## Computed mean nearest-neighbour distance, band gap and density of crystals of space group R3m that contain oxygen

Below are 13 crystals of space group R3m that contain oxygen. Their mean nearest-neighbour distance, band gap and density come from PBE calculations carried out in VASP. The mean atomic mass needs no calculation beyond the formula itself.

```
crystal     mean atomic mass (u)  mean nearest-neighbour distance (Å)  band gap (eV)  density (g/cm³)
CeO                        78.06                                 2.37            0.0              6.2
HfPbO2F2                   75.95                                 2.18            3.4              8.9
Cu3AuSO                    72.61                                 1.95            1.1              6.9
BaHfO2F2                   64.30                                 2.21            4.6              7.1
In2O3                      55.53                                 2.15            0.5              6.6
LuGaFeO4                   52.08                                 2.01            0.0              7.0
CdCuO2                     51.99                                 2.04            0.0              6.1
Ga3BiO7                    48.19                                 1.93            0.4              6.2
ScAgO2                     46.21                                 2.13            1.8              5.7
NaCu3SO                    43.61                                 1.96            1.9              3.8
ZrAlAg2BO6                 40.07                                 1.80            0.9              5.0
ZrSi2GeO8                  29.00                                 1.66            3.8              2.3
CaCO3                      20.02                                 1.51            4.2              2.8
```

- The mean nearest-neighbour distance ranges from 1.51 Å for CaCO3 to 2.37 Å for CeO.
- Comparing any two crystals, the one with the larger mean nearest-neighbour distance usually has the higher mean atomic mass too.
- For ScAgO2 and Cu3AuSO, the mean nearest-neighbour distance is 2.13 Å and 1.95 Å, and the mean atomic mass is 46.21 u and 72.61 u. Here the crystal with the larger mean nearest-neighbour distance has the lower mean atomic mass, against the tendency.
- Cu3AuSO and NaCu3SO show that a similar mean nearest-neighbour distance need not mean a similar mean atomic mass. The mean nearest-neighbour distances are 1.95 Å and 1.96 Å, the mean atomic masses 72.61 u and 43.61 u.

PBE usually underestimates band gaps compared with measurement.